# Density of states near the Fermi level, degree of spin polarisation near the Fermi level and net spin moment per atom for a set of crystals that contain lithium

Calculations with PBEsol in SIESTA 5.4.2 gave the density of states near the Fermi level, degree of spin polarisation near the Fermi level and net spin moment per atom of 13 crystals that contain lithium, which are listed here.

\begin{tabular}{lrrr}
\hline
crystal & DOS within 0.2 eV of the Fermi level (states/eV per atom) & degree of spin polarisation (\%) & net moment per atom (μB) \\
\hline
Li2TiNiS4 (P2/m) & 0.509 & 21.8 & 0.055 \\
LiVNCl (P-6m2) & 0.476 & 26.6 & 0.088 \\
Li2NbOsO6 (R3) & 0.549 & 24.1 & 0.089 \\
LiNiO2 (P-4m2) & 0.602 & 36.1 & 0.151 \\
LiTiTe2 (P-3m1) & 0.484 & 25.4 & 0.177 \\
K2LiFeH6 (P4/mmm) & 0.533 & 81.5 & 0.233 \\
LiFePd2O4 (C2/m) & 0.429 & 19.0 & 0.277 \\
K2LiMnF6 (Fm-3m) & 0.436 & 100.0 & 0.400 \\
Cs2LiMnF6 (Fm-3m) & 0.473 & 100.0 & 0.400 \\
Rb2LiMnF6 (Fm-3m) & 0.450 & 100.0 & 0.400 \\
Na2LiMnF6 (Fm-3m) & 0.421 & 100.0 & 0.400 \\
Li2FeCuO4 (I-4m2) & 0.484 & 14.2 & 0.495 \\
LiMnPd2 (Heusler) & 0.275 & 7.9 & 1.118 \\
\hline
\end{tabular}

In most cases, a larger net spin moment per atom goes with a lower density of states near the Fermi level. The tendency does not hold for Li2FeCuO4 and LiFePd2O4. The net spin moment per atom of Li2FeCuO4 is larger, 0.495 μB against 0.277 μB, but its density of states near the Fermi level, 0.484 states/eV per atom, is higher than that of LiFePd2O4, 0.429 states/eV per atom. The mean net spin moment per atom is 0.544 μB among the 5 crystals that contain manganese and 0.196 μB among the others. The net spin moment per atom ranges from 0.055 μB for Li2TiNiS4 to 1.118 μB for LiMnPd2.